The table lists the density of states near the Fermi level and degree of spin polarisation near the Fermi level of 13 crystals of two elements, calculated with LDA (VWN) in FLEUR MaX-R8.1. Prior to these calculations, all structures were relaxed with PBE.

```json
[
  {"crystal": "MnCu5 (P2/m)", "DOS within 0.2 eV of the Fermi level (states/eV per atom)": 0.48, "degree of spin polarisation (%)": 33.6},
  {"crystal": "MnPd (P4/mmm)", "DOS within 0.2 eV of the Fermi level (states/eV per atom)": 0.53, "degree of spin polarisation (%)": 43.8},
  {"crystal": "MnO (rock salt)", "DOS within 0.2 eV of the Fermi level (states/eV per atom)": 0.54, "degree of spin polarisation (%)": 34.0},
  {"crystal": "MnS (rock salt)", "DOS within 0.2 eV of the Fermi level (states/eV per atom)": 0.61, "degree of spin polarisation (%)": 15.4},
  {"crystal": "Fe3Co (P4/mmm)", "DOS within 0.2 eV of the Fermi level (states/eV per atom)": 0.64, "degree of spin polarisation (%)": 4.0},
  {"crystal": "Co2Ag (CdI2 type)", "DOS within 0.2 eV of the Fermi level (states/eV per atom)": 0.73, "degree of spin polarisation (%)": 55.2},
  {"crystal": "MnTe (rock salt)", "DOS within 0.2 eV of the Fermi level (states/eV per atom)": 0.76, "degree of spin polarisation (%)": 30.8},
  {"crystal": "FeNi3 (Cu3Au type)", "DOS within 0.2 eV of the Fermi level (states/eV per atom)": 0.79, "degree of spin polarisation (%)": 60.0},
  {"crystal": "MnNi (P4/mmm)", "DOS within 0.2 eV of the Fermi level (states/eV per atom)": 0.80, "degree of spin polarisation (%)": 61.1},
  {"crystal": "Co2Pd (CdI2 type)", "DOS within 0.2 eV of the Fermi level (states/eV per atom)": 0.92, "degree of spin polarisation (%)": 61.1},
  {"crystal": "Co5Pd (P-6m2)", "DOS within 0.2 eV of the Fermi level (states/eV per atom)": 0.95, "degree of spin polarisation (%)": 63.5},
  {"crystal": "Ag3Mo (Fm-3m)", "DOS within 0.2 eV of the Fermi level (states/eV per atom)": 1.22, "degree of spin polarisation (%)": 38.2},
  {"crystal": "Ni5Pd (P-6m2)", "DOS within 0.2 eV of the Fermi level (states/eV per atom)": 2.10, "degree of spin polarisation (%)": 81.4}
]
```

Degree of spin polarisation near the Fermi level and density of states near the Fermi level are positively correlated in this set: crystals whose degree of spin polarisation near the Fermi level is higher mostly have a higher density of states near the Fermi level. Compared with MnTe, MnPd combines a higher degree of spin polarisation near the Fermi level (43.8 % versus 30.8 %) with a lower density of states near the Fermi level (0.53 states/eV per atom versus 0.76 states/eV per atom), contrary to the tendency stated above. A further deviation concerns MnCu5. Its degree of spin polarisation near the Fermi level is higher than that of Fe3Co (33.6 % against 4.0 %), but its density of states near the Fermi level is nevertheless lower, at 0.48 states/eV per atom compared with 0.64 states/eV per atom for Fe3Co.